Elastic constant C33 and volume per atom of crystals that contain barium

Calculations with PET-OMat-S in UPET 0.3.1 gave the elastic constant C33 and volume per atom of the 9 crystals that contain barium listed here.

```
crystal             C33 (GPa)  volume per atom (Å³)
BaMoB2O6 (R-3)           97.0                13.227
Ba2InPO6 (P4/mmm)       159.4                13.799
BaNi2SiGe (I4mm)         56.8                19.999
BaCu2Se2 (I4/mmm)        95.8                21.885
BaTiGa4 (P6/mmm)         71.5                22.192
BaSrSi4 (P-3m1)          73.3                24.655
Ba2AlPSe6 (P4/mmm)       82.5                26.031
BaCd2Sb2 (P-3m1)         49.5                33.661
Ba3AgN (P6_3/mmc)        49.0                36.419
```

Crystals with a larger volume per atom mostly had a lower elastic constant C33. Against this tendency, the elastic constant C33 of Ba2AlPSe6 (82.5 GPa) was higher than that of BaNi2SiGe (56.8 GPa), even though its volume per atom was larger (26.031 Å³ against 19.999 Å³). At 159.4 GPa, Ba2InPO6 showed the highest elastic constant C33 of the table. Ba3AgN showed the lowest elastic constant C33, at 49.0 GPa.